## Crystals that contain aluminium, with calculated volume per atom and bulk modulus

Listed below are 9 crystals that contain aluminium. For each, the volume per atom and bulk modulus were calculated with WC, using GPAW 26.7.0.

\begin{tabular}{lrrr}
\hline
crystal & structure & volume per atom (Å³) & bulk modulus (GPa) \\
\hline
AlGaTeSeS & Cc & 26.6 & 25.43 \\
Al3AsP2 & P3m1 & 21.3 & 82.16 \\
AlP & NiAs type & 16.0 & 109.92 \\
Al3P2N & P3m1 & 16.9 & 102.90 \\
Al4As3P & Amm2 & 22.3 & 76.13 \\
AlP & rock salt & 16.0 & 108.16 \\
Al3As2P & P3m1 & 22.1 & 77.23 \\
Al3AsP2 & I-4m2 & 21.3 & 82.22 \\
AlP & zinc blende & 20.5 & 87.36 \\
\hline
\end{tabular}

The volume per atom and the bulk modulus tend to move in opposite directions. Where the volume per atom is larger, the bulk modulus is mostly lower.